Work function and mean nearest-neighbour distance of films that contain palladium

We used VASP with PBEsol to calculate the work function and mean nearest-neighbour distance of 16 films that contain palladium, and the table summarizes what came out.

```
crystal	crystal structure	film	work function (eV)	mean nearest-neighbour distance (Å)
LiPd(11-20)	WC type	6.9 Å	3.49	2.58
AuPdSn4Bi4(010)	–	12 Å, Bi at the surface	3.98	2.83
Au3Pd(111)	–	9 Å, Au at the surface	5.38	2.82
PdPtSi(100)	I-4m2	6.0 Å	4.97	2.40
Y2Nb2AuPd(110)	–	9 Å, Au at the surface	3.44	2.73
CoPd3Pt2(101)	–	14 Å, Co at the surface	5.05	2.64
NiPd(10-10)	P-3m1	9.2 Å	5.15	2.46
ThPd2Si2(100)	I4/mmm	6.3 Å	4.17	2.54
NiPdSiGe(010)	Pmc2_1	5.9 Å	4.33	2.34
CaPd2Si2(100)	I4/mmm	8.3 Å	4.18	2.52
NiPdSi2(010)	Pmmn	8.2 Å	4.90	2.35
Cd3Au3Pd2(111)	–	9 Å, Cd at the surface	4.56	2.81
NiPdGe2(010)	P2_1/m	5.2 Å	4.51	2.34
AgPd2Sn(100)	–	7 Å, Pd at the surface	4.63	2.76
Fe3Pd(111)	Cu3Au type	4.2 Å	4.82	2.44
LiPd2Ge(110)	Heusler	10.6 Å	4.20	2.54
```

Of all the crystals listed, Au3Pd(111) has the largest work function (5.38 eV) and Y2Nb2AuPd(110) the smallest (3.44 eV). Within this table, the work function and the mean nearest-neighbour distance show no clear relation to each other.